**The maximum atomic spin moment and gap between filled and empty levels of point defects in crystals that contain yttrium**

The following table lists 14 point defects in crystals that contain yttrium together with their maximum atomic spin moment and gap between filled and empty levels, values that were obtained from HSE06 calculations carried out in the unnamed plane-wave code. Structural relaxation had been performed earlier with r2SCAN, and the resulting crystal structures were used as they were.

| crystal | crystal structure | defect | max. spin moment of an atom (μB) | gap between filled and empty levels (eV) |
|---|---|---|---|---|
| YScTa2O8 | P2 | Zr-doped, cell of 48 atoms | 0.07 | 0.0 |
| YAlO3 | R32 | Mg-doped, cell of 40 atoms | 0.17 | 0.2 |
| LaYO3 | R32 | Sr-doped, cell of 30 atoms | 0.18 | 0.0 |
| YGa2N3 | P3m1 | Y vacancy, cell of 23 atoms | 0.21 | 1.9 |
| YGaO3 | Pnma | Cd-doped, cell of 40 atoms | 0.22 | 0.7 |
| YTaO4 | C2/c | Ca-doped, cell of 24 atoms | 0.28 | 0.2 |
| YVO4 | I4_1/a | Ti-doped, cell of 24 atoms | 0.34 | 0.2 |
| LaY3O6 | P3m1 | Ca-doped, cell of 40 atoms | 0.42 | 0.5 |
| BaY2O4 | spinel | Ba vacancy, cell of 27 atoms | 0.50 | 1.4 |
| YSc2In2N5 | Imm2 | C-doped, cell of 30 atoms | 0.50 | 0.7 |
| YS2 | C2/m | Zr-doped, cell of 24 atoms | 0.54 | 0.6 |
| Y2Sc4O9 | R3 | Sc vacancy (5-fold site), cell of 59 atoms | 0.56 | 1.8 |
| YSiTe3 | – | Si-on-Te antisite, sheet, cell of 40 atoms | 0.56 | 1.4 |
| LuYTa2O8 | C2 | middle pair of N dopants, cell of 24 atoms | 1.32 | 2.0 |

There is a general tendency for the maximum atomic spin moment to increase along with the gap between filled and empty levels: a larger gap between filled and empty levels usually goes together with a larger maximum atomic spin moment. The comparison between the Y vacancy in YGa2N3 and Zr-doped YS2 does not fit this picture. The gap between filled and empty levels of the Y vacancy in YGa2N3 is 1.9 eV, larger than the 0.6 eV of Zr-doped YS2, but the maximum atomic spin moment of the Y vacancy in YGa2N3 is smaller, at 0.21 μB compared with 0.54 μB.